# Calculated formation energy and band gap of crystals of space group C2

Calculated formation energy and band gap for 14 crystals of space group C2 are given in the table. The calculations used PBE as implemented in Quantum ESPRESSO. The mean atomic mass is not a result of the calculations. It follows directly from the formula.

| crystal | mean atomic mass (u) | formation energy (eV/atom) | band gap (eV) |
|---|---|---|---|
| LaScNb2O8 | 41.47 | -3.0426 | 3.31 |
| Li2HfWO6 | 47.22 | -2.5506 | 3.48 |
| Li4TaSbO6 | 35.54 | -2.0705 | 3.10 |
| Li4NbSbO6 | 28.20 | -2.0221 | 2.41 |
| Li4VSbO6 | 24.70 | -1.9526 | 0.00 |
| SiGe2SnO8 | 35.00 | -1.8157 | 2.88 |
| HfSn3O8 | 55.22 | -1.7796 | 2.59 |
| ZrHf3Ta2N6 | 89.39 | -1.4797 | 0.00 |
| Ga4N3F3 | 37.79 | -1.0566 | 1.09 |
| Sc2Al2GaInN6 | 34.37 | -0.8723 | 1.78 |
| Sc5Zr3Si8 | 45.20 | -0.8714 | 0.00 |
| YScAl2In2N6 | 41.79 | -0.7449 | 1.53 |
| Al7As4P3 | 41.53 | -0.5488 | 1.51 |
| Fe2CoNi3 | 57.78 | -0.0391 | 0.00 |

The band gap rises at every step of the series Li4VSbO6 0.00 eV, Li4NbSbO6 2.41 eV, Li4TaSbO6 3.10 eV, in which one element descends its group. There is a general tendency for the formation energy to be lower in crystals whose band gap is larger, with some departures.

Compare Sc2Al2GaInN6 with Li4VSbO6. The band gap is 1.78 eV for Sc2Al2GaInN6 and 0.00 eV for Li4VSbO6, so it is larger for Sc2Al2GaInN6, yet the formation energy of Sc2Al2GaInN6, -0.8723 eV/atom, is higher than the -1.9526 eV/atom of Li4VSbO6. A mean band gap of 2.54 eV is found for the 7 crystals that contain oxygen, compared with 0.84 eV for the remainder.

It should be kept in mind that such calculations do not show whether every one of these crystals can be made. Some are known only as hypothetical structures.